Crystals of space group P3m1: effective hole mass and minimum direct gap

Using the unnamed code with r2SCAN, we calculated the effective hole mass and minimum direct gap for 9 crystals of space group P3m1. The table shows what came out. All structures used here had first been relaxed with PBEsol. A calculation of this type does not establish that a crystal can be made, and some of the crystals considered here exist only on paper.

| crystal | hole mass (mₑ) | minimum direct gap (eV) |
|---|---|---|
| In6AsP5 | 0.2 | 0.80 |
| ScAl2Ga3As6 | 0.3 | 1.35 |
| ZnCdTe2 | 0.3 | 1.36 |
| ZnCdSe2 | 0.4 | 1.25 |
| CdZnS2 | 0.6 | 1.83 |
| YGa2InN4 | 0.7 | 1.14 |
| TiSiSn2O8 | 3.1 | 3.73 |
| HfSiSn2O8 | 3.2 | 3.53 |
| ZrSiSn2O8 | 3.4 | 3.60 |

- As a rule of thumb for this table, the effective hole mass is larger in crystals whose minimum direct gap is larger.
- The tendency does not hold everywhere. Compare ZnCdTe2 and YGa2InN4: the minimum direct gap is 1.36 eV for ZnCdTe2 and 1.14 eV for YGa2InN4, while the effective hole mass is 0.3 mₑ for ZnCdTe2 and 0.7 mₑ for YGa2InN4, so the effective hole mass of ZnCdTe2 is smaller.
- Of the crystals in the table, TiSiSn2O8 has the largest minimum direct gap, at 3.73 eV, and In6AsP5 has the smallest minimum direct gap, at 0.80 eV.